# Crystals of space group R3m that contain arsenic: lattice parameter c and band gap

The table below gives the lattice parameter c and band gap of 7 crystals of space group R3m that contain arsenic, calculated with SCAN in GPAW 26.7.0. The mean atomic mass is not a calculated result but follows from the formula.

| crystal | c (Å) | band gap (eV) | mean atomic mass (u) |
|---|---|---|---|
| Ga2AsP | 19.3095 | 1.3 | 61.34 |
| GaAlAs2 | 19.6435 | 1.2 | 61.64 |
| GaInAs2 | 20.4136 | 0.0 | 83.60 |
| Ga2SbAs | 20.4399 | 0.0 | 84.03 |
| AlGaSbAs | 20.4790 | 0.7 | 73.35 |
| Ga2BiAs | 20.8793 | 0.0 | 105.84 |
| GaInSbAs | 21.1136 | 0.0 | 95.31 |

The largest lattice parameter c in the table belongs to GaInSbAs, at 21.1136 Å, and the smallest to Ga2AsP, at 19.3095 Å. The lattice parameters c and mean atomic masses broadly rise together: crystals with a larger lattice parameter c mostly show a higher mean atomic mass. One departure from the tendency involves AlGaSbAs and GaInAs2. Although AlGaSbAs has the larger lattice parameter c of the two, at 20.4790 Å against 20.4136 Å, its mean atomic mass of 73.35 u is lower than the 83.60 u of GaInAs2. Of the crystals listed, 3 contain antimony. Their mean lattice parameter c is 20.6775 Å, compared with 20.0615 Å for the others.